Crystals of space group Fm-3m that contain bromine: calculated Debye temperature and lattice parameter a

For 11 crystals of space group Fm-3m that contain bromine, we calculated the Debye temperature and lattice parameter a with PET-OMat-S, using UPET, and the results are collected in the table below.

| crystal | elastic Debye temperature (K) | a (Å) |
|---|---|---|
| Li6VBr2Cl6 | 288 | 10.548 |
| Cs2CuPbBr6 | 126 | 11.159 |
| Cs2AgSbBr6 | 131 | 11.377 |
| CsRbCd2Br6 | 161 | 11.206 |
| Cu6Br3N | 127 | 8.875 |
| Li6VBr8 | 226 | 11.017 |
| Rb2CuPbBr6 | 134 | 11.076 |
| K2CuPbBr6 | 123 | 11.027 |
| Rb2WBr6 | 101 | 10.820 |
| Cs2AlAgBr6 | 120 | 10.936 |
| K2ReBr6 | 110 | 10.655 |

The lattice parameter a ranges from 8.875 Å for Cu6Br3N up to 11.377 Å for Cs2AgSbBr6. Within this table, the lattice parameter a and the Debye temperature show no clear relation to each other. The lattice parameter a of Li6VBr8 (11.017 Å) is close to that of Rb2CuPbBr6 (11.076 Å), whereas their Debye temperature is clearly different (226 K and 134 K). In the series K2CuPbBr6 11.027 Å, Rb2CuPbBr6 11.076 Å, Cs2CuPbBr6 11.159 Å, where one element is replaced by the next one down its group, the lattice parameter a rises at each step.